# Point defects in crystals that contain oxygen: maximum atomic spin moment, maximum shift of a host atom, outward shift of the neighbours and gap between filled and empty levels

For 16 point defects in crystals that contain oxygen, the maximum atomic spin moment, maximum shift of a host atom, outward shift of the neighbours and gap between filled and empty levels were calculated with PBE using VASP, and the results are given below.

| crystal | crystal structure | defect | max. spin moment of an atom (μB) | max. shift of a host atom (Å) | mean outward shift of neighbours (Å) | gap between filled and empty levels (eV) |
|---|---|---|---|---|---|---|
| Si2N2O | Cmc2_1 | N vacancy, cell of 29 atoms | 0.171 | 0.29 | −0.1 | 0.7 |
| Mg3ZnO4 | Cmmm | Mg vacancy (site 2 of 2), cell of 31 atoms | 0.214 | 0.15 | 0.1 | 0.0 |
| Mg5ZnO6 | C2/m | Mg vacancy (site 2 of 3), cell of 35 atoms | 0.247 | 0.18 | 0.1 | 0.0 |
| La2O3 | P-3m1 | La vacancy, +2% biaxial strain in the (0001) plane, cell of 29 atoms | 0.270 | 0.94 | 0.4 | 0.0 |
| Mg2TiO4 | Imma | Mg-on-Ti antisite, cell of 28 atoms | 0.274 | 0.12 | 0.1 | 0.0 |
| MgO | wurtzite | Mg vacancy, +2.25% biaxial strain in the (0001) plane, cell of 35 atoms | 0.357 | 0.24 | 0.2 | 0.0 |
| HfTiO4 | I-4m2 | Ti vacancy, cell of 29 atoms | 0.366 | 0.38 | 0.2 | 0.1 |
| HfSiGe2Sn4O16 | Fmmm | Sn vacancy (site 2 of 2), cell of 23 atoms | 0.427 | 0.08 | 0.1 | 0.0 |
| AlGaO3 | C2/m | Ga vacancy, cell of 29 atoms | 0.495 | 0.39 | 0.2 | 0.0 |
| MgH4Cl2O2 | C2/m | H vacancy, cell of 35 atoms | 0.554 | 0.70 | 0.6 | 1.3 |
| Zr3HfO8 | P-42m | Zr vacancy (site 2 of 2), cell of 23 atoms | 0.575 | 0.20 | 0.1 | 0.1 |
| Zn2SiO4 | I-42d | Si vacancy, cell of 27 atoms | 0.662 | 0.38 | 0.2 | 0.3 |
| Ti3VO8 | Pm | O vacancy (site 6 of 8), cell of 23 atoms | 1.183 | 0.47 | 0.2 | 0.0 |
| ZnCr2O4 | I4_1/amd | Cr vacancy, cell of 27 atoms | 2.712 | 0.25 | 0.2 | 0.0 |
| MgCr2O4 | I4_1/amd | Cr vacancy, cell of 27 atoms | 2.714 | 0.27 | 0.2 | 0.0 |
| MnCr2O4 | spinel | Mn vacancy, cell of 27 atoms | 4.260 | 0.12 | 0.1 | 0.0 |

The maximum shift of a host atom ranges from 0.08 Å for the Sn vacancy in HfSiGe2Sn4O16 to 0.94 Å for the La vacancy in La2O3. In general, a larger outward shift of the neighbours goes with a larger maximum shift of a host atom in this table, although the relation does not hold for every pair. Against this tendency, the maximum shift of a host atom of the Mg vacancy in Mg3ZnO4 (0.15 Å) is smaller than that of the N vacancy in Si2N2O (0.29 Å), even though the outward shift of the neighbours of the Mg vacancy in Mg3ZnO4 (0.1 Å) is larger than that of the N vacancy in Si2N2O (−0.1 Å).